Crystals that contain tin: longitudinal speed of sound and volume per atom

Here are 17 crystals that contain tin, each with its longitudinal speed of sound and volume per atom. The numbers come from calculations with PET-MAD-S 1.6, run in UPET 0.3.1.

```
crystal        structure  longitudinal speed of sound (km/s)  volume per atom (Å³)
GeSnPb2             P3m1                                 2.9                 35.33
Cd2Sn2Sb3P            C2                                 3.6                 32.27
Sn4Te3Se           Pm-3m                                 3.3                 31.35
Sn3TeSe2            C2/c                                 3.4                 29.19
CaMgZn2Sn2Se8         C2                                 3.2                 28.72
Ge2SnTe2Se          P3m1                                 3.1                 28.28
AuPdSn8             C222                                 3.1                 24.88
Si7GeSn2            Imm2                                 6.0                 23.04
Si7Sn              I-42m                                 6.9                 21.75
Cu3Au5Sn8           P2/m                                 3.3                 21.31
PdSnS             Pca2_1                                 4.7                 19.63
SnPb2C3             Imm2                                 4.5                 17.84
Si5Sn                R32                                 4.6                 17.63
SnPbF4            P4/mmm                                 4.0                 16.85
TiSnO3            P2_1/m                                 3.7                 14.64
Si5SnC6             P3m1                                 9.9                 11.30
Si6SnC7              R3m                                10.1                 11.16
```

The longitudinal speed of sound is highest for Si6SnC7 (10.1 km/s) and lowest for GeSnPb2 (2.9 km/s). The longitudinal speed of sound and the volume per atom mostly pull in opposite directions. A higher longitudinal speed of sound usually comes with a smaller volume per atom.

The tendency does not hold for Si7Sn and TiSnO3. Of the two, Si7Sn has the higher longitudinal speed of sound, at 6.9 km/s compared with 3.7 km/s. But its volume per atom of 21.75 Å³ is larger than the 14.64 Å³ of TiSnO3. The 3 crystals that contain carbon have a mean longitudinal speed of sound of 8.2 km/s. The others average 4.0 km/s.